Calculations with LDA in VASP gave the minimum direct gaps of the 6 crystals that contain lead shown below. The crystal structures were relaxed beforehand with rVV10. Unlike the other columns, the mean atomic mass requires no calculation, only the formula.

\begin{tabular}{lrr}
\hline
crystal & minimum direct gap (eV) & mean atomic mass (u) \\
\hline
ZnPb2F6 (I4/mmm) & 3.97 & 65.97 \\
PbSeO3 (P2\_1/m) & 2.67 & 66.83 \\
LaNbPb2O6 (Pmm2) & 1.95 & 74.22 \\
SnPbO2 (Cmc2\_1) & 1.58 & 89.48 \\
Ge4PbTe4S (R3m) & 0.81 & 104.02 \\
Sn3Pb3Te3SeS2 (Cm) & 0.27 & 125.30 \\
\hline
\end{tabular}

The ranking by minimum direct gap is the exact inverse of the ranking by mean atomic mass, for every crystal in the table. The minimum direct gap ranges from 0.27 eV for Sn3Pb3Te3SeS2 to 3.97 eV for ZnPb2F6.